Results for films that contain oxygen: minimum direct gap, electron affinity and ionisation energy

The table lists the minimum direct gap, electron affinity and ionisation energy of 8 films that contain oxygen, calculated with AM05 in SIESTA 5.4.2. The crystal structures come from a prior relaxation with PBEsol.

| crystal | crystal structure | film | minimum direct gap (eV) | electron affinity (eV) | ionisation energy (eV) |
|---|---|---|---|---|---|
| LuYO3(11-20) | P6_3/mmc | 5.5 Å | 2.61 | 1.3 | 3.891 |
| HfO2(100) | P4_2/nmc | 5.4 Å | 2.68 | 1.8 | 4.447 |
| TaNO(001) | P2_1/c | 5.1 Å | 1.91 | 4.7 | 6.640 |
| In2O3(0001) | R-3c | 7.3 Å | 1.74 | 5.0 | 6.725 |
| CdSnO3(11-20) | R-3 | 8.2 Å | 1.23 | 5.5 | 6.755 |
| Ga2O3(0001) | R-3c | 9.0 Å | 2.99 | 3.9 | 6.852 |
| Zn2GeSn2O8(100) | C2/m | 10.4 Å | 2.11 | 5.1 | 7.047 |
| HfTiO4(100) | P2_1 | 14.6 Å | 2.30 | 4.8 | 7.137 |

CdSnO3(11-20) marks the lower end of the minimum direct gap values with 1.23 eV, and Ga2O3(0001) the upper end with 2.99 eV. The table shows a tendency for the minimum direct gap to decrease as the electron affinity increases. Counter to this tendency, the minimum direct gap of Ga2O3(0001) (2.99 eV) is larger than that of LuYO3(11-20) (2.61 eV), even though the electron affinity of Ga2O3(0001) is larger (3.9 eV vs 1.3 eV).